**Ionisation energy, electron affinity and band gap of single layers that contain sulfur**

In this exercise we look at 11 single layers that contain sulfur. For each one, the ionisation energy, electron affinity and band gap were calculated with PBEsol, using VASP. Before these calculations, the crystal structures had been relaxed with PBE.

| crystal | ionisation energy (eV) | electron affinity (eV) | band gap (eV) |
|---|---|---|---|
| Sn4TeSeS2 | 4.222 | 3.61 | 0.6 |
| PbSnS2 | 4.400 | 3.19 | 1.2 |
| Ge4Se3S | 4.648 | 3.50 | 1.1 |
| In2TeS | 5.297 | 3.80 | 1.5 |
| PtSnSe3S | 5.509 | 4.73 | 0.8 |
| Ga3TeSeS | 5.697 | 4.09 | 1.6 |
| InS | 5.771 | 3.83 | 1.9 |
| WMoS4 | 5.862 | 4.15 | 1.7 |
| ZrTi3S8 | 5.940 | 5.77 | 0.2 |
| PtSnS4 | 6.117 | 4.92 | 1.2 |
| ZrHf3S8 | 6.414 | 5.25 | 1.2 |

In most rows, the ionisation energy is higher when the electron affinity is larger. This is a tendency rather than a strict rule. An exception appears with PtSnSe3S and InS. Although PtSnSe3S has the larger electron affinity (4.73 eV against 3.83 eV), its ionisation energy of 5.509 eV is lower than the 5.771 eV of InS. The largest electron affinity in the table belongs to ZrTi3S8 (5.77 eV). The smallest belongs to PbSnS2 (3.19 eV).